Band gap and electron affinity for a set of films that contain oxygen

All values in the table below are results of calculations with PBEsol+D3 in GPAW. They give the band gap and electron affinity of 7 films that contain oxygen. The structures used here are those obtained earlier by relaxation with r2SCAN.

| crystal | crystal structure | film | band gap (eV) | electron affinity (eV) |
|---|---|---|---|---|
| Li2SiO3(110) | Cmc2_1 | 4.7 Å | 3.932 | 1.63 |
| GaAgO2(11-20) | R-3m | 9.0 Å | 0.686 | 4.57 |
| MgSiO3(0001) | R-3 | 13.7 Å | 4.168 | 0.78 |
| Ga2O3(0001) | R-3c | 6.7 Å | 3.066 | 3.90 |
| SiGeO4(100) | Cmmm | 15.2 Å | 2.854 | 5.12 |
| SiO2(001) | rutile | 4.0 Å | 1.964 | 4.86 |
| SnO2(001) | P4_2/mnm | 8.0 Å | 0.557 | 5.84 |

A larger band gap goes, as a rule, with a smaller electron affinity. An exception is SiGeO4(100) compared with GaAgO2(11-20). Although SiGeO4(100) has the larger band gap, 2.854 eV against 0.686 eV, its electron affinity of 5.12 eV is larger than the 4.57 eV of GaAgO2(11-20). Of all crystals listed, MgSiO3(0001) has the largest band gap (4.168 eV) and SnO2(001) the smallest (0.557 eV). Of the crystals listed, 4 contain silicon. Their mean band gap is 3.229 eV, while that of the others is 1.436 eV.